The table below lists the minimum direct gap, electron affinity and surface energy relative to the bulk and H2 of 6 films with (110) faces, all of which I calculated with LDA in CP2K.

```
crystal,crystal structure,film,minimum direct gap (eV),electron affinity (eV),surface energy against bulk and H2 (J/m²)
SiGe(110),zinc blende,"3.9 Å, H-capped",2.211,2.62,0.045
Ge(110),Ia-3,"4.9 Å, H-capped",1.670,2.99,0.055
GeSn(110),zinc blende,"4.3 Å, H-capped",2.011,3.02,0.242
SiGe2Sn(110),I-42d,"6.3 Å, H-capped",1.479,3.07,0.162
Si(110),diamond,"9.7 Å, H-capped",1.003,3.66,-0.012
Sn(110),diamond,"9.5 Å, H-capped",0.832,3.84,0.342
```

At the top of the range for electron affinity is Sn(110) with 3.84 eV, and at the bottom is SiGe(110) with 2.62 eV. When I compared the electron affinity with the minimum direct gap, a larger electron affinity was most of the time linked to a smaller minimum direct gap. I noticed at least one case that does not fit. With 3.02 eV, the electron affinity of GeSn(110) is larger than the 2.99 eV of Ge(110), but the minimum direct gap of GeSn(110) is larger, at 2.011 eV against 1.670 eV.